Electron affinity, band gap and ionisation energy, films with (001) faces

Table lists 9 films with (001) faces with electron affinity, band gap and ionisation energy, calculated with RPBE in GPAW. Relaxation was done separately, with PBE.

\begin{tabular}{lrrrrr}
\hline
crystal & crystal structure & film & electron affinity (eV) & band gap (eV) & ionisation energy (eV) \\
\hline
Hf3W2O10(001) & – & 8 Å, W at the surface & 3.361 & 0.44 & 3.8 \\
CdSb4(001) & P2\_1/c & 4.5 Å & 3.424 & 0.54 & 4.0 \\
HfO2(001) & – & 8 Å, Hf at the surface & 1.909 & 3.15 & 5.1 \\
Li2CO3(001) & C2/c & 8.7 Å & 0.994 & 4.87 & 5.9 \\
MgTi2O5(001) & Cmcm & 5.1 Å & 3.229 & 2.66 & 5.9 \\
HfTiO4(001) & P2/c & 10.2 Å & 3.643 & 2.27 & 5.9 \\
SiGeN2O(001) & P2\_1 & 9.7 Å & 3.737 & 2.59 & 6.3 \\
PbF2(001) & Pnma & 7.8 Å & 2.020 & 4.44 & 6.5 \\
ZrSiO4(001) & I4\_1/a & 5.3 Å & 3.341 & 3.88 & 7.2 \\
\hline
\end{tabular}

Of all entries, Li2CO3(001) has the largest band gap and Hf3W2O10(001) the smallest (4.87 eV and 0.44 eV). Where the band gap is larger, the electron affinity is mostly smaller. SiGeN2O(001) vs Hf3W2O10(001): the band gap of SiGeN2O(001) is larger (2.59 eV vs 0.44 eV), its electron affinity larger (3.737 eV vs 3.361 eV). Contrary to the trend.